## Films that contain thallium compared by electron affinity, ionisation energy and minimum direct gap

For 6 films that contain thallium, the electron affinity, ionisation energy and minimum direct gap below were calculated with HSE06@PBE in GPAW. Before these calculations, each structure was relaxed with PBE.

| crystal | crystal structure | film | electron affinity (eV) | ionisation energy (eV) | minimum direct gap (eV) |
|---|---|---|---|---|---|
| AlGaTlP3(010) | Imm2 | 6.0 Å | 4.57 | 5.548 | 1.6 |
| TlAgTe(010) | Pnma | 4.9 Å | 3.06 | 4.167 | 1.1 |
| TlBiS2(11-20) | R-3m | 8.3 Å | 3.09 | 5.284 | 2.3 |
| CsTlBrCl(110) | P4mm | 10.3 Å | 1.85 | 5.816 | 4.0 |
| Tl2SnCl6(111) | Fm-3m | 11.9 Å | 4.45 | 8.260 | 3.9 |
| CsTlI2(10-10) | P-3m1 | 4.5 Å | 2.40 | 5.934 | 3.5 |

Crystals with a higher ionisation energy mostly have a larger minimum direct gap. Compare AlGaTlP3(010) and TlBiS2(11-20): the ionisation energy is 5.548 eV against 5.284 eV, the minimum direct gap 1.6 eV against 2.3 eV, so AlGaTlP3(010) combines a higher ionisation energy with a minimum direct gap that is smaller. The largest minimum direct gap belongs to CsTlBrCl(110), the smallest to TlAgTe(010).